# Crystals that contain germanium: band gap, density and volume per atom

The following table gathers the band gap, density and volume per atom of 7 crystals that contain germanium. All values come from calculations with r2SCAN+rVV10, carried out in VASP 6.6.1.

```
crystal       structure  band gap (eV)  density (g/cm³)  volume per atom (Å³)
GeSnTe4           P-3m1           0.00            6.697                 29.00
GeSn3Se4         Cmc2_1           0.96            5.851                 26.42
Si2GeN4             R3m           3.11            4.973                  8.82
Ge2Bi4Te5Se3        R3m           0.00            7.543                 29.19
Ge2Sn3C           I-4m2           0.00            5.949                 23.89
V4GeSn3              Cm           0.00            6.711                 19.56
GePb3Se4           R-3m           0.00            6.986                 30.01
```

- In the table, GePb3Se4 has the largest volume per atom and Si2GeN4 the smallest, with values of 30.01 Å³ and 8.82 Å³ respectively.
- On the whole, crystals with a higher density also tend to have a larger volume per atom, although the trend is not without exceptions.
- V4GeSn3 is one case that doesn't fit. Its density of 6.711 g/cm³ is higher than the 5.851 g/cm³ of GeSn3Se4. Its volume per atom of 19.56 Å³ is smaller than the 26.42 Å³ of GeSn3Se4.
- Dividing the mean atomic mass by the volume per atom gives the density. In units of u and Å³ this ratio must be multiplied by 1.6605 to express the density in g/cm³.
- Compare GeSnTe4 with V4GeSn3: their density is almost the same, 6.697 g/cm³ against 6.711 g/cm³, while their volume per atom stands well apart, 29.00 Å³ against 19.56 Å³.
- If we separate out the 3 crystals that contain selenium, their mean volume per atom comes to 28.54 Å³, compared with 20.32 Å³ for the others.